The table lists the volume per atom, density and formation energy of 9 crystals of space group P3m1 that contain nitrogen, calculated with SevenNet-l3i5 in SevenNet 0.13.0. We take the mean atomic mass from the formula. It is not a calculation result.

```
crystal	volume per atom (Å³)	mean atomic mass (u)	density (g/cm³)	formation energy (eV/atom)
In3AsPN	23.6	77.39	5.44	0.019
GaIn2SbN2	19.2	74.86	6.46	0.067
In4AsN3	18.7	72.03	6.38	0.128
Ga3AsPN	18.6	54.85	4.90	-0.179
Sc2GaN3	13.7	33.61	4.08	-1.243
Al3AsPN	17.9	33.47	3.10	-0.546
GaB2AsN2	10.3	32.38	5.21	-0.062
GaB2PN2	9.4	25.06	4.43	-0.256
ScBN2	10.1	20.95	3.44	-0.810
```

In4AsN3 has the highest formation energy in the table, at 0.128 eV/atom, and Sc2GaN3 the lowest, at -1.243 eV/atom. In general, where the density is higher, the formation energy is higher too. One exception is Sc2GaN3 compared with Al3AsPN. Its density is higher (4.08 g/cm³ against 3.10 g/cm³), while its formation energy is lower (-1.243 eV/atom against -0.546 eV/atom). Down the group, the formation energy grows steadily: Al3AsPN -0.546 eV/atom, Ga3AsPN -0.179 eV/atom, In3AsPN 0.019 eV/atom.

Some of these crystals exist only on paper, and calculations of this kind do not show whether all of them can be made.